Calculation record: band gaps of crystals that contain tellurium

The following table holds the band gaps of 14 crystals that contain tellurium. The values come from calculations in VASP with HSE06. All calculations start from structures relaxed earlier with r2SCAN+rVV10. The mean atomic mass is taken from the formula, not calculated.

| crystal | band gap (eV) | mean atomic mass (u) |
|---|---|---|
| Pb4Bi2Te2S5 (R-3m) | 0.9 | 127.9 |
| GeTeSe (P-3m1) | 0.0 | 93.1 |
| ZrTeSe (P-3m1) | 0.0 | 99.3 |
| Ge3Te2Se (P3m1) | 0.7 | 92.0 |
| TaMo2Te4Se2 (P3m1) | 0.0 | 115.7 |
| Ge3Sb2Te4Se2 (R3m) | 0.2 | 102.7 |
| ReTe2Cl12 (P-1) | 2.3 | 57.8 |
| In4GeTe6S (P-3m1) | 0.0 | 110.8 |
| MoTe2 (P-6m2) | 1.3 | 117.0 |
| Ge2TeSe (Pmn2_1) | 0.8 | 88.0 |
| Pb4Sb2Te2S5 (R-3m) | 0.6 | 114.4 |
| GeBiSbTe4 (Cm) | 0.5 | 130.5 |
| Bi4Sb2Te8S (C2/m) | 0.6 | 142.2 |
| TiTe2 (P6_3mc) | 0.0 | 101.0 |

No consistent trend connects the mean atomic mass with the band gap here. For TaMo2Te4Se2 and MoTe2, the mean atomic mass nearly coincides (115.7 u, 117.0 u), while the band gap separates them (0.0 eV, 1.3 eV).